**Calculated minimum direct gap and effective hole mass for a set of crystals that contain oxygen**

For 10 crystals that contain oxygen, the minimum direct gap and effective hole mass given here were obtained from calculations with PBEsol+U, performed in Quantum ESPRESSO 7.5. The calculations rest on crystal structures obtained beforehand by relaxation with PBEsol. Unlike the other quantities, the mean atomic mass is determined by the formula alone and was not calculated.

| crystal | structure | mean atomic mass (u) | minimum direct gap (eV) | hole mass (mₑ) |
|---|---|---|---|---|
| Mg4TiSiO8 | F-43m | 21.51 | 4.872 | 2.18 |
| Mg4SiGeO8 | F-43m | 23.28 | 3.930 | 2.09 |
| MgTiO3 | R3m | 24.03 | 3.198 | 1.46 |
| HfTiPb2O6 | Imm2 | 73.68 | 2.763 | 0.50 |
| Na3Co3GeO8 | P2/m | 29.76 | 2.488 | 3.13 |
| Sr2TiO4 | I4/mmm | 41.01 | 2.438 | 1.44 |
| TiSnO3 | P4mm | 42.91 | 2.286 | 0.46 |
| CuPb2BrO2 | R-3m | 98.31 | 2.116 | 1.04 |
| Cs2CuAuO4 | Amm2 | 73.79 | 1.318 | 1.96 |
| ZnO | wurtzite | 40.69 | 1.222 | 0.49 |

The minimum direct gap ranges from 1.222 eV for ZnO to 4.872 eV for Mg4TiSiO8. Crystals with a larger minimum direct gap generally have a lower mean atomic mass, although the relation is not strict. One deviation concerns HfTiPb2O6 and ZnO. The minimum direct gap is larger for HfTiPb2O6, at 2.763 eV against 1.222 eV, but the mean atomic mass of HfTiPb2O6, 73.68 u, is higher than that of ZnO, 40.69 u. On average, the minimum direct gap is 4.000 eV for the 3 crystals that contain magnesium and 2.090 eV for the others.